### Table of distance to the site's neighbours and change in volume per atom: gallium-doped crystals that contain oxygen

This table holds distance to the site's neighbours and change in volume per atom of 15 gallium-doped crystals that contain oxygen. Each value is a PET-MAD-S 1.6 result from UPET.

```
crystal    crystal structure                      defect  mean distance to neighbours (Å)  change in volume (%)
InSnO4                 I-4m2  Ga-doped, cell of 30 atoms                           1.9722                 -1.74
MgZnO2                  R-3m  Ga-doped, cell of 28 atoms                           2.0522                  0.70
HfSn3O8                 P2/m  Ga-doped, cell of 24 atoms                           2.0060                 -1.58
SrTiO3                  P4mm  Ga-doped, cell of 30 atoms                           1.9730                 -0.13
TiIrO4                  Cmmm  Ga-doped, cell of 24 atoms                           1.9842                 -1.18
Cd5HgO6                 C2/m  Ga-doped, cell of 36 atoms                           2.0749                 -1.24
AlInCdO4                Imma  Ga-doped, cell of 28 atoms                           1.9267                 -2.39
HfSnO4                  Cmmm  Ga-doped, cell of 24 atoms                           2.0134                 -2.01
Ba2TiSnO6              Fm-3m  Ga-doped, cell of 40 atoms                           2.0124                  0.07
LiCd5O3F5                R3m  Ga-doped, cell of 28 atoms                           1.8776                 -4.72
NaAlO2                  R-3m  Ga-doped, cell of 64 atoms                           1.9913                  0.66
Ba2In2O5                Ima2  Ga-doped, cell of 36 atoms                           2.1339                 -1.92
MgH2SeO5                C2/c  Ga-doped, cell of 36 atoms                           2.0024                 -1.87
Mg2ZnCdO4                 Cm  Ga-doped, cell of 32 atoms                           2.0487                 -1.88
HfGeO4                  Cmmm  Ga-doped, cell of 24 atoms                           2.0072                  1.31
```

Ga-doped HfGeO4 has the largest change in volume per atom in the table, 1.31 %. Ga-doped LiCd5O3F5 has the smallest, -4.72 %. Sorting by change in volume per atom does not bring out any clear order in distance to the site's neighbours. Of the crystals listed, 4 contain cadmium. For them the change in volume per atom averages -2.56 %. The remaining crystals average -0.70 %.